This table covers 7 crystals of the ReO3 type. The columns give maximum zone-centre phonon frequency without LO shift and lattice parameter a, calculated with HSE06 using the unnamed code.

| crystal | max. phonon at Γ, no LO shift (cm⁻¹) | a (Å) |
|---|---|---|
| Cu3As | 320 | 4.59 |
| Na3N | 388 | 4.70 |
| Cu3P | 419 | 4.41 |
| Au3N | 469 | 4.28 |
| WO3 | 573 | 3.78 |
| Cu3N | 661 | 3.82 |
| Li3N | 688 | 3.84 |

The largest lattice parameter a belongs to Na3N. The smallest belongs to WO3. Crystals with a higher maximum zone-centre phonon frequency without LO shift mostly have a smaller lattice parameter a.

Li3N and WO3 go against the tendency. The maximum zone-centre phonon frequency without LO shift is higher for Li3N, at 688 cm⁻¹ against 573 cm⁻¹. Its lattice parameter a is still larger, at 3.84 Å against 3.78 Å. The lattice parameter a increases steadily along Cu3N 3.82 Å, Cu3P 4.41 Å, Cu3As 4.59 Å. Only one element changes, going down its group.